**Calculated maximum gap near the Fermi level, distance to the site's neighbours and change in volume per atom of iodine-doped crystals**

This table shows the maximum gap near the Fermi level, distance to the site's neighbours and change in volume per atom of 8 iodine-doped crystals. None of the values is measured: all were calculated in the unnamed plane-wave code with PBEsol.

```
crystal,crystal structure,defect,max. gap near the Fermi level (eV),mean distance to neighbours (Å),change in volume (%)
SnS2,Fd-3m,"I-doped, cell of 48 atoms",0.943,3.0061,1.050
Zn3Te2Se,I-4m2,"I-doped, cell of 30 atoms",0.982,2.8144,1.742
Ga2TeS2,I4_1md,"I-doped, cell of 30 atoms",1.613,2.6617,1.793
Ga2Se3,Cc,"I-doped, cell of 50 atoms",1.042,2.7823,1.876
Ag3SeNO3,R3c,"I-doped, cell of 32 atoms",0.757,1.9461,2.102
Cd8Se3S5,P3m1,"I-doped, cell of 48 atoms",0.536,2.9847,2.294
Rb2MnCl6,Fm-3m,"I-doped, cell of 36 atoms",0.761,2.6365,2.498
Zn3Cd3TeSe5,P3m1,"I-doped, cell of 36 atoms",0.345,2.9289,3.061
```

The maximum gap near the Fermi level ranges from 0.345 eV for I-doped Zn3Cd3TeSe5 to 1.613 eV for I-doped Ga2TeS2. If we compare the maximum gap near the Fermi level with the change in volume per atom, we see a general tendency for a larger maximum gap near the Fermi level to come with a smaller change in volume per atom. We should not read too much into this tendency. For I-doped Ga2TeS2 the maximum gap near the Fermi level is 1.613 eV and for I-doped SnS2 it is 0.943 eV, so I-doped Ga2TeS2 has the larger maximum gap near the Fermi level. Its change in volume per atom, however, is larger, at 1.793 % against 1.050 %. On average, the maximum gap near the Fermi level is 0.732 eV for the 5 crystals that contain selenium and 1.106 eV for the rest.